We calculate the density and volume per atom of 12 crystals that contain oxygen with PET-MAD-S 1.6 in UPET, and the table below gives the results. Unlike the other columns, the mean atomic mass follows directly from the formula.

```
crystal            density (g/cm³)  mean atomic mass (u)  volume per atom (Å³)
HfSnO4 (R-3m)                  9.2                 60.20                 10.81
AlIn3Cd2O8 (R-3m)              6.6                 51.73                 12.95
WSi2SnO8 (I-4m2)               6.4                 40.56                 10.57
NaTi2BiO6 (R3)                 6.0                 42.37                 11.76
Cd4SiSnO8 (I-4)                5.8                 51.74                 14.70
Ba2WMoO8 (I-4)                 5.6                 56.87                 16.79
SrTiO3 (I4/mcm)                5.1                 36.70                 11.91
KLaTiO4 (P4/nmm)               4.9                 41.41                 14.16
KTaO3 (Cmcm)                   4.5                 53.61                 19.70
Ba2H3NO6 (P-62m)               4.1                 32.31                 13.20
Si2As2O (Cmc2_1)               3.6                 44.40                 20.36
KPH2SO3 (Cm)                   2.2                 19.02                 14.33
```

We see density and volume per atom move in opposite directions in most rows: a crystal with a higher density usually has a smaller volume per atom. The tendency does not hold for Ba2WMoO8 and Ba2H3NO6. Although Ba2WMoO8 has the higher density of the two, 5.6 g/cm³ against 4.1 g/cm³, its volume per atom of 16.79 Å³ is larger than the 13.20 Å³ of Ba2H3NO6. Density divides mean atomic mass by volume per atom, and Ba2WMoO8 wins on mass: 56.87 u against 32.31 u for Ba2H3NO6. That is why it is denser despite its larger volume per atom. Of all entries, HfSnO4 shows the highest density (9.2 g/cm³) and KPH2SO3 the lowest density (2.2 g/cm³). The 3 crystals that contain tin have a mean density of 7.1 g/cm³, the others one of 4.7 g/cm³. These calculations leave open whether every crystal here can be made. Some of them exist only on paper.